### Comparing band gaps across crystals that contain boron

We calculated the band gaps of 8 crystals that contain boron with TASK. The calculations were run in GPAW. The results are in the table. The crystal structures were relaxed with PBEsol before these calculations. The mean atomic mass is fixed by the formula. The calculations do not change it.

| crystal | structure | mean atomic mass (u) | band gap (eV) |
|---|---|---|---|
| Be3B2O6 | P4_2/mnm | 13.15 | 9.987 |
| BSb | zinc blende | 66.28 | 1.096 |
| B2SbP | P-4m2 | 43.59 | 0.657 |
| AlBN2 | Pmc2_1 | 16.45 | 5.405 |
| B4SbP3 | P-43m | 32.24 | 1.112 |
| GaBAs2 | R3m | 57.59 | 0.830 |
| B4Sb3P | P-43m | 54.94 | 1.079 |
| BAs | zinc blende | 42.87 | 1.587 |

In most cases, a larger band gap goes with a lower mean atomic mass. There may be exceptions. An exception is BSb. Its band gap is larger than that of B2SbP, at 1.096 eV against 0.657 eV. Its mean atomic mass is higher, though, at 66.28 u against 43.59 u. The band gap is largest for Be3B2O6, at 9.987 eV. It is smallest for B2SbP, at 0.657 eV.